**Data set of band gap, density, lattice parameter b and lattice parameter a for crystals of space group P2**

The table below contains 7 crystals of space group P2. For each of them it gives the band gap, density, lattice parameter b and lattice parameter a, which were calculated with optB88-vdW using CP2K.

```
crystal     band gap (eV)  density (g/cm³)   b (Å)  a (Å)
Ge3SnO8              1.11              6.2  5.5333  4.484
TiNbWSi6             0.00              6.3  6.5492  4.762
HfTiWSi6             0.00              7.2  6.6108  4.807
ZrTiWSi6             0.00              6.1  6.6360  4.826
ScTaCl8              1.98              3.3  7.2260  6.117
ZrHfBr4Cl4           2.81              4.1  7.6216  6.341
ZrHfBr8              2.68              4.7  7.7714  6.540
```

Ranking the crystals by lattice parameter a gives exactly the ranking by lattice parameter b, with no exceptions. The mean lattice parameter a is 4.798 Å for the 3 crystals that contain titanium and 5.870 Å for all the others. The lattice parameter a ranges from 4.484 Å for Ge3SnO8 to 6.540 Å for ZrHfBr8.